**Computed formation energy, volume per atom and net spin moment per atom outside the frozen 4f shells across crystals that contain neodymium**

Using VASP with PBE, the formation energy, volume per atom and net spin moment per atom outside the frozen 4f shells were calculated for 6 crystals that contain neodymium, and the table below gives the values. Derived from the formula alone, the mean atomic mass is not a calculated result. It is usual for PBE to give volumes slightly above measured values, so that densities come out slightly too low.

| crystal | structure | formation energy (eV/atom) | volume per atom (Å³) | net moment per atom, without frozen 4f (μB) | mean atomic mass (u) |
|---|---|---|---|---|---|
| NdCo2Ag7 | I4/mmm | 0.364 | 20.2 | 0.37 | 102 |
| NdV4Si12 | Im-3 | 0.361 | 18.0 | 0.17 | 40 |
| Nd2Co3Ge5 | Ibam | -0.580 | 17.1 | 0.07 | 83 |
| Nd4Ni13B4 | Cmmm | -0.329 | 14.0 | 0.00 | 66 |
| NdV8Pd4 | I4/mmm | -0.054 | 15.8 | 0.00 | 75 |
| NdFeC2 | P4_1 | -0.186 | 13.2 | 0.00 | 56 |

A tendency can be seen for the volume per atom to be larger in crystals whose net spin moment per atom outside the frozen 4f shells is larger.